Calculated bulk modulus and transverse speed of sound of crystals that contain antimony

In this experiment the bulk modulus and transverse speed of sound of 9 crystals that contain antimony were computed with MACE-MPA-0+D3(BJ), and MACE was used for all runs. The table collects the results.

| crystal | bulk modulus (GPa) | transverse speed of sound (km/s) |
|---|---|---|
| BaTaSbO6 (F-43m) | 174.05 | 4.0 |
| TaSbO5 (Amm2) | 188.68 | 3.5 |
| Al6SbAs2P3 (Cm) | 90.97 | 3.4 |
| Ti4Co4SbAs3 (P-43m) | 193.85 | 3.4 |
| Al4Ga2SbAs3P2 (P1) | 83.23 | 3.0 |
| Zn4Sn4SbP7 (P1) | 74.50 | 2.5 |
| AlGa4Sb5 (I-4m2) | 55.80 | 2.2 |
| Lu2InSbO6 (R3) | 118.94 | 2.1 |
| Ga3InSb4 (P-43m) | 51.50 | 2.0 |

In most pairs of crystals, the one with the higher bulk modulus also has the higher transverse speed of sound. The bulk modulus of Ti4Co4SbAs3 is higher than that of BaTaSbO6, 193.85 GPa compared with 174.05 GPa, and still its transverse speed of sound is lower: 3.4 km/s for Ti4Co4SbAs3, 4.0 km/s for BaTaSbO6.

The highest transverse speed of sound in this set belongs to BaTaSbO6 (4.0 km/s) and the lowest to Ga3InSb4 (2.0 km/s). For the 3 crystals that contain gallium, the transverse speed of sound averages 2.4 km/s. The others average 3.1 km/s.